Calculated maximum zone-centre phonon frequency without LO shift, density of states near the Fermi level and mean nearest-neighbour distance, crystals of two elements

The following table holds maximum zone-centre phonon frequency without LO shift, density of states near the Fermi level and mean nearest-neighbour distance of 21 crystals of two elements, as computed with r2SCAN in VASP.

| crystal | structure | max. phonon at Γ, no LO shift (cm⁻¹) | DOS within 0.2 eV of the Fermi level (states/eV per atom) | mean nearest-neighbour distance (Å) |
|---|---|---|---|---|
| ZrV2 | cubic Laves | 232.8 | 2.05 | 2.74 |
| Ru2P | antifluorite | 357.7 | 1.22 | 2.39 |
| VW | Cmmm | 276.4 | 0.88 | 2.63 |
| V2In | I4/mmm | 302.7 | 0.64 | 2.63 |
| ZrCr2 | cubic Laves | 329.0 | 0.62 | 2.65 |
| Hf2Cd | I4/mmm | 142.2 | 0.60 | 3.06 |
| YCu | CsCl type | 147.2 | 0.56 | 3.00 |
| SrAl2 | cubic Laves | 289.3 | 0.47 | 3.09 |
| Al3Ni5 | Cmmm | 409.9 | 0.47 | 2.43 |
| NbCo | CsCl type | 208.1 | 0.39 | 2.67 |
| CuS | P4_2/mmc | 343.3 | 0.38 | 2.29 |
| GaAg | CsCl type | 113.8 | 0.35 | 2.83 |
| MgSi | Cmcm | 416.0 | 0.33 | 2.56 |
| Al2Cu | I4/mcm | 334.4 | 0.32 | 2.50 |
| AlPt | CsCl type | 225.3 | 0.31 | 2.65 |
| Ag3Hg | Cu3Au type | 140.5 | 0.27 | 2.96 |
| GePb | zinc blende | 183.1 | 0.15 | 2.75 |
| WC | WC type | 615.2 | 0.13 | 2.20 |
| LaBi | rock salt | 100.1 | 0.08 | 3.33 |
| Ge3Pb | P-4m2 | 243.9 | 0.08 | 2.56 |
| TiS2 | P4_2/mnm | 404.0 | 0.07 | 2.37 |

The maximum zone-centre phonon frequency without LO shift is highest for WC (615.2 cm⁻¹) and lowest for LaBi (100.1 cm⁻¹). The table shows the mean nearest-neighbour distance mostly running against the maximum zone-centre phonon frequency without LO shift: higher maximum zone-centre phonon frequency without LO shift, smaller mean nearest-neighbour distance. SrAl2 and NbCo do not fit the tendency. With the higher maximum zone-centre phonon frequency without LO shift (289.3 cm⁻¹ against 208.1 cm⁻¹), SrAl2 still has the larger mean nearest-neighbour distance (3.09 Å against 2.67 Å). Likewise, the comparison of ZrCr2 with Ge3Pb runs against the tendency. ZrCr2 has the higher maximum zone-centre phonon frequency without LO shift, 329.0 cm⁻¹ compared with 243.9 cm⁻¹, but its mean nearest-neighbour distance of 2.65 Å is larger than the 2.56 Å we compute for Ge3Pb.